Density of states near the Fermi level, surface energy and work function of films with (101) faces

Ran 13 films with (101) faces in CP2K with PBE. The table lists the resulting density of states near the Fermi level, surface energy and work function.

```
crystal,crystal structure,film,DOS within 0.2 eV of the Fermi level (states/eV per atom),surface energy (J/m²),work function (eV)
AlIn(101),P4/mmm,10.3 Å,0.47,0.4,3.889
CrSb2(101),I4/mcm,6.5 Å,0.69,0.5,4.547
HfWO4(101),P4/mmm,11.6 Å,0.61,0.9,3.980
LaCo2As2(101),I4/mmm,11.4 Å,0.64,1.1,4.348
BaRu2As2(101),I4/mmm,11.9 Å,0.69,1.2,4.147
TiH2(101),I4/mmm,7.6 Å,0.54,1.3,4.238
LaCo2Ge2(101),I4/mmm,3.8 Å,0.53,1.4,4.034
ZrH(101),P4_2/mmc,10.9 Å,0.75,1.5,3.953
TiAl(101),P4/mmm,13.9 Å,1.11,1.7,4.482
PtRh(101),P4/mmm,11.3 Å,1.91,1.8,5.471
Hf2Ga(101),I4/mcm,10.4 Å,0.93,1.8,3.671
Ta2Si(101),I4/mcm,9.8 Å,0.83,2.6,4.105
NiW2(101),I4/mmm,8.9 Å,0.84,2.9,3.900
```

Work function runs from 3.671 eV for Hf2Ga(101) up to 5.471 eV for PtRh(101). In this table, work function does not track density of states near the Fermi level in any visible way.